The data set covers 6 crystals of space group I4mm that contain oxygen. For each of them the density, effective electron mass, minimum direct gap and lattice parameter a were calculated in VASP with SCAN, and the results are listed in the table.

| crystal | density (g/cm³) | electron mass (mₑ) | minimum direct gap (eV) | a (Å) |
|---|---|---|---|---|
| LaMgAlO4 | 5.1 | 0.386 | 3.5 | 3.81 |
| LaMgScO4 | 5.3 | 0.639 | 3.4 | 3.80 |
| LaYMgO4 | 5.9 | 0.539 | 3.3 | 3.82 |
| LaLuMgO4 | 7.7 | 0.546 | 3.4 | 3.81 |
| WSnO5 | 4.9 | 1.310 | 2.7 | 5.28 |
| ZrWO5 | 4.3 | 0.458 | 1.8 | 5.30 |

The lattice parameter a is largest for ZrWO5, with 5.30 Å, and smallest for LaMgScO4, with 3.80 Å. As a rule, though not without exceptions, the crystals whose minimum direct gap is larger are those whose lattice parameter a is smaller. Set against LaMgScO4, LaMgAlO4 breaks the pattern: with 3.5 eV its minimum direct gap is larger than the 3.4 eV of LaMgScO4, but with 3.81 Å its lattice parameter a is larger than the 3.80 Å of LaMgScO4.